We calculated the maximum gap near the Fermi level and change in volume per atom of 9 boron-doped crystals. The method was r2SCAN, and the program was the unnamed code. The results are in the table.

```
crystal    crystal structure                     defect  max. gap near the Fermi level (eV)  change in volume (%)
ZnTe             zinc blende  B-doped, cell of 32 atoms                                1.47                 -1.66
GaCuSe2                I-42d  B-doped, cell of 40 atoms                                0.68                 -2.44
Cu2ZnSnS4                I-4  B-doped, cell of 32 atoms                                0.79                 -4.85
LiNbO3                   R3c  B-doped, cell of 40 atoms                                3.45                 -1.47
ZnS                 wurtzite  B-doped, cell of 36 atoms                                2.66                 -1.96
ZnSiP2                 I-42d  B-doped, cell of 32 atoms                                1.53                 -2.65
BeSiN2                Pna2_1  B-doped, cell of 64 atoms                                5.73                 -1.22
GaAlSb2                I-42d  B-doped, cell of 40 atoms                                0.97                 -2.28
Si7Ge3                    Cm  B-doped, cell of 30 atoms                                0.81                 -3.05
```

A larger change in volume per atom generally went with a larger maximum gap near the Fermi level. This was a tendency, not a strict rule. Compare B-doped GaCuSe2 with B-doped Si7Ge3. The change in volume per atom of B-doped GaCuSe2 was -2.44 %, that of B-doped Si7Ge3 was -3.05 %. The maximum gap near the Fermi level came to 0.68 eV and 0.81 eV. So the maximum gap near the Fermi level of B-doped GaCuSe2 was smaller, against the tendency.